Crystals of two elements: calculated Poisson's ratio, elastic constant C11 and volume per atom

In the table that follows, each of 17 crystals of two elements is listed with its Poisson's ratio, elastic constant C11 and volume per atom, as calculated in UPET 0.3.1 with PET-MAD-S 1.6.

```
crystal,Poisson's ratio,C11 (GPa),volume per atom (Å³)
Ta3Nb (P4/mmm),0.3928,171.87,18.196
SiGe3 (P-4m2),0.2526,133.55,22.131
SnAs (rock salt),0.2767,138.94,23.904
InCu7 (Fm-3m),0.3105,159.15,12.694
InP (zinc blende),0.2994,89.18,25.722
LuMg (WC type),0.3447,54.21,26.103
ZnCu6 (R-3m),0.3273,212.24,11.770
Si3N4 (I-43d),0.2509,379.98,9.562
ReW7 (P-4m2),0.2843,475.08,16.007
FeS2 (Pa-3),0.1854,362.90,13.127
SiC (rock salt),0.1258,444.01,8.206
BaO (rock salt),0.2655,130.81,21.264
TiN (rock salt),0.2474,550.09,9.538
LaBi (rock salt),0.2571,97.89,36.845
Be2C (antifluorite),0.0587,538.51,6.748
AlP (zinc blende),0.2503,122.40,20.524
Cu3Pd (Cu3Au type),0.3245,177.22,12.362
```

- Of all the crystals in the table, TiN has the highest elastic constant C11, 550.09 GPa, and LuMg the lowest, 54.21 GPa.
- If we order the crystals by volume per atom, the elastic constant C11 mostly decreases along the list, so a larger volume per atom tends to come with a lower elastic constant C11.
- A case that runs against it is ReW7, whose volume per atom of 16.007 Å³ exceeds the 11.770 Å³ of ZnCu6, while its elastic constant C11 of 475.08 GPa is higher than the value for ZnCu6, 212.24 GPa.